Calculated band gap and maximum atomic spin moment for crystals that contain manganese

Listed below are 10 crystals that contain manganese together with their band gap and maximum atomic spin moment, each obtained from an MS2 calculation in VASP. Each structure had already been relaxed with r2SCAN, and these calculations were performed on the resulting geometries.

| crystal | band gap (eV) | max. spin moment of an atom (μB) |
|---|---|---|
| MnNi2O4 (spinel) | 0.00 | 3.586 |
| MnCuO2 (P-1) | 1.09 | 3.587 |
| La2Mn2Se2O3 (I4/mmm) | 1.06 | 4.289 |
| Ti2MnO4 (spinel) | 0.00 | 4.297 |
| MnCr2O4 (spinel) | 1.73 | 4.351 |
| TiMnO3 (R-3) | 1.76 | 4.425 |
| ZrMnO3 (R3c) | 2.60 | 4.429 |
| MnGeO3 (R-3) | 1.49 | 4.498 |
| ZrMnO3 (R-3) | 2.61 | 4.503 |
| MnSeO3 (Pnma) | 2.00 | 4.541 |

The maximum atomic spin moment ranges from 3.586 μB for MnNi2O4 up to 4.541 μB for MnSeO3. As a rule, though not without exceptions, the crystals with a larger band gap are also those with a larger maximum atomic spin moment. MnCuO2 and Ti2MnO4 illustrate an exception: the band gap of MnCuO2 (1.09 eV) is larger than that of Ti2MnO4 (0.00 eV), but the maximum atomic spin moment of MnCuO2 (3.587 μB) is smaller than that of Ti2MnO4 (4.297 μB).